Calculated ionisation energy and band gap for films with (010) faces

Here 10 films with (010) faces appear with their ionisation energy and band gap, each computed with PBE0@PBE using GPAW 26.7.0. The calculations start from structures already relaxed with PBEsol.

```
crystal             crystal structure    film  ionisation energy (eV)  band gap (eV)
Al2GaIn3As3P3(010)                 Cm   6.1 Å                    5.93          1.697
LiAsSe2(010)                       Cc  10.8 Å                    5.91          2.092
Ba2LaSbO6(010)                   C2/m   9.1 Å                    6.69          4.314
LaYO3(010)                     P2_1/m   5.6 Å                    5.39          4.601
MgZnO2(010)                        Cm   4.9 Å                    7.47          4.646
Hf3SiO8(010)                     Cmmm   9.9 Å                    8.74          4.776
Si2N2O(010)                    Cmc2_1   5.5 Å                    7.67          4.819
ZrHfO4(010)                      Pmmn   8.9 Å                    6.64          5.619
TaAlO4(010)                      Pbcn   5.6 Å                    9.16          7.068
CaZnF4(010)                      Cmmm   7.1 Å                   10.51          8.104
```

- Crystals with a higher ionisation energy mostly have a larger band gap as well.
- Al2GaIn3As3P3(010) breaks the pattern relative to LaYO3(010). Its ionisation energy is higher (5.93 eV against 5.39 eV), and still its band gap is smaller (1.697 eV against 4.601 eV).
- Of all entries, CaZnF4(010) reaches the largest band gap (8.104 eV), while Al2GaIn3As3P3(010) stays at the smallest (1.697 eV).